Poisson's ratio and formation energy for crystals of space group Pm-3m

For 8 crystals of space group Pm-3m we calculated the Poisson's ratio and formation energy with r2SCAN in VASP 6.6.1. The values are set out in the following table.

```
crystal  Poisson's ratio  formation energy (eV/atom)
Y3TlC              0.170                       -0.69
Y3ScP4             0.214                       -1.81
Y3AlP4             0.234                       -1.35
Y3InP4             0.244                       -1.37
Y3GaP4             0.267                       -1.28
Y3TlP4             0.271                       -1.26
YB6                0.289                       -0.47
CaCd3F8            0.346                       -2.93
```

Comparing Poisson's ratio with formation energy across the table shows no obvious pattern.